## Results for crystals of three elements: minimum direct gaps

This table gives computed minimum direct gaps for 6 crystals of three elements. The calculations used BLYP as implemented in SIESTA 5.4.2. Before computing these properties, we relaxed each structure with PBE+D3(BJ). The mean atomic mass follows from the composition. It is not an output of the calculations.

| crystal | structure | mean atomic mass (u) | minimum direct gap (eV) |
|---|---|---|---|
| Hf4Se3S5 | Cm | 92.60 | 0.733 |
| ZnSn5O6 | P4mm | 62.91 | 1.440 |
| MoSeS | C2/m | 68.99 | 1.413 |
| CdSn5O6 | P4mm | 66.83 | 1.066 |
| MgSn5O6 | P4mm | 59.49 | 1.657 |
| WMoS4 | P-6m2 | 68.01 | 1.563 |

The minimum direct gap spans from 0.733 eV for Hf4Se3S5 to 1.657 eV for MgSn5O6. Crystals with a larger minimum direct gap tend to have a lower mean atomic mass. The trend is not strict. An exception appears for MoSeS and CdSn5O6. Their minimum direct gaps are 1.413 eV and 1.066 eV, so the minimum direct gap of MoSeS is larger. Their mean atomic masses are 68.99 u and 66.83 u, so the mean atomic mass of MoSeS is higher.